The density and lattice parameter a of 19 crystals of the Cu3Au type were calculated with PBEsol+D3(BJ)+ATM by means of GPAW 26.7.0. The values are reported in the table below.

| crystal | density (g/cm³) | a (Å) |
|---|---|---|
| AlCu3 | 7.72 | 3.60 |
| Ti3Sn | 6.51 | 4.06 |
| TiAl3 | 3.59 | 3.91 |
| InAg3 | 10.66 | 4.09 |
| Au3Pd | 17.88 | 4.02 |
| Ag3Au | 13.28 | 4.02 |
| Ni3Pt | 13.33 | 3.59 |
| TiPt3 | 18.13 | 3.87 |
| Ti3Nb | 6.04 | 4.02 |
| Al3Cu | 4.20 | 3.85 |
| NiPt3 | 19.40 | 3.81 |
| Cu3Pd | 10.29 | 3.63 |
| Pt3Sn | 18.63 | 3.97 |
| NbRu3 | 11.77 | 3.82 |
| CoPd3 | 11.68 | 3.77 |
| In3Sb | 7.73 | 4.64 |
| MnPt3 | 18.65 | 3.85 |
| AlCo3 | 7.86 | 3.51 |
| Rh3Ir | 15.44 | 3.78 |

The values of the lattice parameter a extend from 3.51 Å, obtained for AlCo3, up to 4.64 Å, obtained for In3Sb. No clear relation between the density and the lattice parameter a can be discerned in this table. For In3Sb and AlCo3 the density is practically the same, 7.73 g/cm³ against 7.86 g/cm³. The lattice parameter a, however, is 4.64 Å in the one case and 3.51 Å in the other.